Below, 13 point defects in crystals that contain cadmium with their change in volume per atom and distance to the site's neighbours, each value calculated at the PBE level in VASP.

| crystal | crystal structure | defect | change in volume (%) | mean distance to neighbours (Å) |
|---|---|---|---|---|
| ScCd3 | P6_3/mmc | Lu-doped, cell of 24 atoms | 1.0 | 3.17 |
| MgCd | P3m1 | 16.7% Li | −1.4 | 3.11 |
| Mg2CdAs2 | P-4m2 | 25% Ag | −0.7 | 3.11 |
| ZnCd2HgTe4 | I-4 | Ga-doped, cell of 32 atoms | 0.0 | 2.82 |
| MgCdTeS | P3m1 | 25% Ag, +1% biaxial strain in the (0001) plane | 0.0 | 2.68 |
| MgCdPCl | I2_12_12_1 | Se-doped, cell of 32 atoms | 1.6 | 2.65 |
| Cd2TeSe | R3m | S-doped, cell of 28 atoms | −0.9 | 2.62 |
| Zn2Cd2HgS5 | R3m | Se-doped, cell of 30 atoms | 0.9 | 2.57 |
| Cr2CdS4 | spinel | Ga-doped, cell of 28 atoms | −1.9 | 2.39 |
| Cd2HgSeS2 | P3m1 | Cu-doped, cell of 24 atoms | −3.3 | 2.36 |
| Zn5CdS6 | P3m1 | Cu-doped, cell of 36 atoms | −0.7 | 2.33 |
| MgZnCdO3 | P3m1 | Fe-doped, cell of 24 atoms | 0.4 | 2.16 |
| RbScCdN2 | P-4m2 | 16.7% Ti | 1.5 | 2.02 |

The change in volume per atom of Se-doped MgCdPCl is the largest in the set (1.6 %), and that of Cu-doped Cd2HgSeS2 is the smallest (−3.3 %). In this set, distance to the site's neighbours does not follow change in volume per atom in any clear way.